Lead-doped crystals that contain oxygen, calculated gap between filled and empty levels, change in volume per atom and maximum atomic spin moment

Using the unnamed code with HSE06, we computed the gap between filled and empty levels, change in volume per atom and maximum atomic spin moment of 10 lead-doped crystals that contain oxygen. The table gives the values.

| crystal | crystal structure | defect | gap between filled and empty levels (eV) | change in volume (%) | max. spin moment of an atom (μB) |
|---|---|---|---|---|---|
| In2Si2O7 | C2/m | Pb-doped, cell of 33 atoms | 1.080 | 1.9 | 0.23 |
| TaNO | C2/m | Pb-doped, cell of 48 atoms | 1.628 | 1.7 | 0.65 |
| NbGaO4 | C2/m | Pb-doped, cell of 36 atoms | 1.140 | 4.7 | 0.21 |
| CaAl2O4 | P2_1/m | Pb-doped, cell of 28 atoms | 1.099 | 7.1 | 0.21 |
| NiO | R-3m | Pb-doped, cell of 28 atoms | 2.876 | 6.3 | 1.71 |
| SrAl4O7 | C2/c | Pb-doped, cell of 48 atoms | 1.630 | 2.8 | 0.26 |
| Sc6TeO12 | R-3 | Pb-doped, cell of 38 atoms | 0.959 | 2.5 | 0.22 |
| Y2O3 | Ia-3 | Pb-doped, cell of 40 atoms | 0.989 | 0.7 | 0.22 |
| SrSc2O4 | Cmcm | Pb-doped, cell of 42 atoms | 0.950 | 2.2 | 0.19 |
| GeNi2O4 | spinel | Pb-doped, cell of 28 atoms | 2.220 | 4.3 | 1.73 |

There was a general trend in the table for the maximum atomic spin moment to be larger when the gap between filled and empty levels was larger. An exception to this was found in Pb-doped NbGaO4 compared with Pb-doped In2Si2O7: 1.140 eV against 1.080 eV for the gap between filled and empty levels, which is larger for Pb-doped NbGaO4, but 0.21 μB against 0.23 μB for the maximum atomic spin moment, which is smaller for Pb-doped NbGaO4. Pb-doped NiO came out with the largest gap between filled and empty levels, 2.876 eV, while Pb-doped SrSc2O4 had the smallest gap between filled and empty levels, 0.950 eV.